# Mean nearest-neighbour distance and work function across films with (010) faces

For 11 films with (010) faces, mean nearest-neighbour distance and work function were calculated with PBE using GPAW. The results are tabulated below.

| crystal | crystal structure | film | mean nearest-neighbour distance (Å) | work function (eV) |
|---|---|---|---|---|
| Te(010) | Pm-3m | 13.7 Å | 3.0974 | 4.7 |
| TaNbP4(010) | Cm | 9.9 Å | 2.4193 | 4.5 |
| Ta2WMoSi8(010) | Cmm2 | 4.0 Å | 2.5121 | 4.5 |
| InS(010) | Pnnm | 16.0 Å | 2.5679 | 4.4 |
| Ga(010) | Cmce | 11.7 Å | 2.6486 | 4.4 |
| Pd2SiGe(010) | Pmc2_1 | 6.3 Å | 2.4413 | 4.3 |
| NbVP2(010) | Imm2 | 6.6 Å | 2.4303 | 4.3 |
| YIrC2(010) | Amm2 | 11.6 Å | 1.8504 | 4.2 |
| Mo2C(010) | Pbcn | 12.1 Å | 2.0834 | 4.1 |
| ZrTiGe2(010) | Amm2 | 3.9 Å | 2.6877 | 4.0 |
| Ba2Sc2Si2GeSn(010) | – | 8 Å, Sn at the surface | 2.7730 | 3.1 |

The work function is largest for Te(010), at 4.7 eV, and smallest for Ba2Sc2Si2GeSn(010), at 3.1 eV. No clear link between the work function and the mean nearest-neighbour distance appears here. Separating the 3 crystals that contain germanium gives a mean work function of 3.8 eV for them and 4.4 eV for the rest.